# Computed distance to the site's neighbours and change in volume per atom for point defects in crystals that contain sulfur

The table below gives the distance to the site's neighbours and change in volume per atom for 8 point defects in crystals that contain sulfur, all of them calculated with PBEsol in the unnamed code.

| crystal | crystal structure | defect | mean distance to neighbours (Å) | change in volume (%) |
|---|---|---|---|---|
| Sc2S3 | Fddd | Br-doped, cell of 40 atoms | 2.77 | 0.024 |
| ThSiS | I4/mmm | O-doped, cell of 30 atoms | 2.75 | -1.910 |
| CdSbS2Br | C2/m | 16.7% Se | 2.68 | -0.604 |
| NbSnS2 | P6_3/mmc | Se-doped, cell of 32 atoms | 2.56 | 0.741 |
| CdAg2SnSe2S2 | Fmm2 | 25% Zn | 2.41 | -0.369 |
| SrCu2S2 | I4/mmm | As-doped, cell of 25 atoms | 2.41 | 1.438 |
| FeS2 | Pnnm | Co-doped, cell of 24 atoms | 2.23 | 0.674 |
| Fe2TeSO8F2 | C2 | Ni-doped, cell of 28 atoms | 1.92 | -1.399 |

The distance to the site's neighbours ranges from 1.92 Å for Ni-doped Fe2TeSO8F2 to 2.77 Å for Br-doped Sc2S3. Across this set, the change in volume per atom does not follow the distance to the site's neighbours in any clear way. Although the distance to the site's neighbours is almost equal for Br-doped Sc2S3 (2.77 Å) and O-doped ThSiS (2.75 Å), the change in volume per atom is 0.024 % for the former and -1.910 % for the latter.